Calculated mean nearest-neighbour distance and density of states near the Fermi level of 10 crystals that contain antimony. Method PBE+D3(BJ), program CP2K. The mean atomic mass is not calculated but taken from the formula.

```
crystal             mean atomic mass (u)  mean nearest-neighbour distance (Å)  DOS within 0.2 eV of the Fermi level (states/eV per atom)
AlBSbN (R3m)                        43.4                                 1.85                                                       0.14
GaSbP2 (P3m1)                       63.4                                 2.46                                                       0.36
AlInSbN (P3m1)                      69.4                                 2.16                                                       0.21
GaSbAsN (Pmm2)                      70.1                                 2.24                                                       0.25
NaSb (zinc blende)                  72.4                                 2.97                                                       1.80
Ga2SbP (R3m)                        73.0                                 2.44                                                       0.05
GaAlSb2 (R-3m)                      85.1                                 2.85                                                       0.55
CaCdSb (P-62m)                      91.4                                 3.06                                                       0.51
Zn2CdSb2 (P-3m1)                    97.3                                 2.80                                                       0.26
Sb2Te3 (Immm)                      125.3                                 3.10                                                       0.63
```

NaSb has the highest density of states near the Fermi level (1.80 states/eV per atom), and Ga2SbP has the lowest density of states near the Fermi level (0.05 states/eV per atom). Where mean nearest-neighbour distance is larger, density of states near the Fermi level is mostly higher as well. An exception is Ga2SbP: its mean nearest-neighbour distance is larger than that of AlInSbN (2.44 Å against 2.16 Å), yet its density of states near the Fermi level is lower (0.05 states/eV per atom against 0.21 states/eV per atom).